### Computed outward shift of the neighbours, maximum gap near the Fermi level and maximum atomic spin moment of selected point defects in crystals that contain sodium

Listed below are the calculated outward shift of the neighbours, maximum gap near the Fermi level and maximum atomic spin moment of 7 point defects in crystals that contain sodium. The calculations were done with PBE in VASP.

```
crystal   crystal structure                                                               defect  mean outward shift of neighbours (Å)  max. gap near the Fermi level (eV)  max. spin moment of an atom (μB)
NaH                  I4/mmm  Na vacancy, +1% biaxial strain in the (001) plane, cell of 31 atoms                                 0.174                               3.608                             0.037
Na3BN2               P2_1/c                          Na vacancy (11-fold site), cell of 23 atoms                                 0.052                               1.755                             0.106
KNa2AuO2               Pnnm                                          K vacancy, cell of 23 atoms                                 0.141                               2.017                             0.117
Na2LiF3               P-3m1                                         Na vacancy, cell of 23 atoms                                 0.109                               6.769                             0.118
NaLiO              P6_3/mmc                                         Na vacancy, cell of 23 atoms                                -0.090                               3.002                             0.161
Na6BrCl5               Cmmm                           Na vacancy (site 4 of 4), cell of 23 atoms                                 0.036                               4.827                             0.179
NaBiTeSe                R3m                                  Bi-on-Te antisite, cell of 28 atoms                                 0.038                               0.880                             0.196
```

Among the crystals in the table, the Na vacancy in NaH has the largest outward shift of the neighbours (0.174 Å) and the Na vacancy in NaLiO has the smallest outward shift of the neighbours (-0.090 Å). Looking down the table, one sees that the outward shift of the neighbours mostly runs opposite to the maximum atomic spin moment: crystals with a larger maximum atomic spin moment usually have a smaller outward shift of the neighbours. The trend does not hold for the Bi-on-Te antisite in NaBiTeSe and the Na vacancy in NaLiO. Although the Bi-on-Te antisite in NaBiTeSe has the larger maximum atomic spin moment of the two (0.196 μB against 0.161 μB), its outward shift of the neighbours is larger than that of the Na vacancy in NaLiO (0.038 Å against -0.090 Å).